Calculated volume per atom, minimum optical phonon frequency and maximum zone-centre phonon frequency without LO shift of crystals of two elements

Calculated volume per atom, minimum optical phonon frequency and maximum zone-centre phonon frequency without LO shift for 11 crystals of two elements are given in the table. The calculations used optB88-vdW as implemented in SIESTA.

```
crystal     structure  volume per atom (Å³)  min. optical phonon at Γ (cm⁻¹)  max. phonon at Γ, no LO shift (cm⁻¹)
RuO2           rutile                 10.69                              162                                696.87
NbN           WC type                 11.03                              516                                537.23
NaCu2     cubic Laves                 15.51                              135                                260.40
NbP            I4_1md                 16.25                              174                                381.63
BP               Fmm2                 17.00                              189                                945.98
CrS2            P-3m1                 17.44                              186                                330.24
HfS2        CdI2 type                 22.15                              137                                328.54
ZrS2        CdI2 type                 22.59                              144                                319.26
PtPb           P6/mmm                 24.56                              −43                                137.43
GaSn            I-4m2                 25.03                               34                                126.64
K2Te     antifluorite                 44.68                              107                                111.90
```

Crystals with a higher maximum zone-centre phonon frequency without LO shift tend to have a higher minimum optical phonon frequency as well, although the trend is not strict. One departure from the trend: RuO2 has a higher maximum zone-centre phonon frequency without LO shift than CrS2 (696.87 cm⁻¹ versus 330.24 cm⁻¹), while its minimum optical phonon frequency is lower (162 cm⁻¹ versus 186 cm⁻¹). The maximum zone-centre phonon frequency without LO shift ranges from 111.90 cm⁻¹ for K2Te to 945.98 cm⁻¹ for BP.

As is conventional, the table reports imaginary frequencies with a negative sign. A structure showing one or more of them is not stable in the form considered.